### Table of distance to the site's neighbours, substitution energy, change in volume per atom and maximum gap near the Fermi level for selenium-doped crystals

Calculated distance to the site's neighbours, substitution energy, change in volume per atom and maximum gap near the Fermi level of 15 selenium-doped crystals (PBEsol, VASP 6.6.1).

| crystal | crystal structure | defect | mean distance to neighbours (Å) | substitution energy (eV) | change in volume (%) | max. gap near the Fermi level (eV) |
|---|---|---|---|---|---|---|
| ZrSiO4 | I4_1/amd | Se-doped, cell of 48 atoms | 2.1036 | 6.7 | 3.1 | 3.2 |
| SrSiO3 | P-1 | Se-doped, cell of 30 atoms | 2.1590 | 4.7 | 8.2 | 4.0 |
| CdS2 | Pa-3 | Se-doped, cell of 24 atoms | 2.2246 | 0.2 | 1.0 | 1.0 |
| LiH2BrO | Cmcm | Se-doped, cell of 40 atoms | 2.2868 | 2.9 | -0.1 | 3.4 |
| CuAgS | Pnma | Se-doped, cell of 24 atoms | 2.4687 | 0.2 | 0.9 | 0.4 |
| MgZn5Te3S3 | P3m1 | Se-doped, cell of 36 atoms | 2.5084 | 0.1 | 0.7 | 0.5 |
| MgZn2Te3 | P3m1 | Se-doped, cell of 24 atoms | 2.5100 | -0.3 | -1.7 | 1.2 |
| Al2AsP | R3m | Se-doped, cell of 52 atoms | 2.5226 | 0.0 | -0.3 | 1.3 |
| AlGa2AsP2 | P3m1 | Se-doped, cell of 24 atoms | 2.5275 | 0.2 | 0.9 | 1.3 |
| Al2SbAs | R3m | Se-doped, cell of 28 atoms | 2.5500 | -0.5 | -1.8 | 0.8 |
| Al2GaSb3 | I-4m2 | Se-doped, cell of 30 atoms | 2.5947 | -0.1 | -0.7 | 0.5 |
| LiCrPBr | P3m1 | Se-doped, cell of 36 atoms | 2.6225 | 0.5 | -0.9 | 0.3 |
| NaAgBr2 | R-3m | Se-doped, cell of 28 atoms | 2.7982 | 1.9 | -0.5 | 1.7 |
| PbF2 | R-3m | Se-doped, −3% biaxial strain in the (111) plane, cell of 24 atoms | 3.0701 | 5.7 | 9.1 | 2.9 |
| YClO | P4/nmm | Se-doped, −1.5% biaxial strain in the (001) plane, cell of 24 atoms | 3.3110 | 3.1 | 2.2 | 3.7 |

On the whole, the substitution energy is higher where the maximum gap near the Fermi level is larger. Compared with Se-doped LiCrPBr, Se-doped MgZn2Te3 has the larger maximum gap near the Fermi level (1.2 eV against 0.3 eV), yet its substitution energy of -0.3 eV is lower than the 0.5 eV of Se-doped LiCrPBr. Se-doped Al2AsP and Se-doped CuAgS also depart from the tendency: the maximum gap near the Fermi level of Se-doped Al2AsP is larger (1.3 eV against 0.4 eV), but its substitution energy is lower (0.0 eV against 0.2 eV). For the 4 crystals that contain oxygen, the maximum gap near the Fermi level averages 3.6 eV. The remaining crystals average 1.1 eV. Se-doped SrSiO3 has the largest maximum gap near the Fermi level (4.0 eV), Se-doped LiCrPBr the smallest maximum gap near the Fermi level (0.3 eV).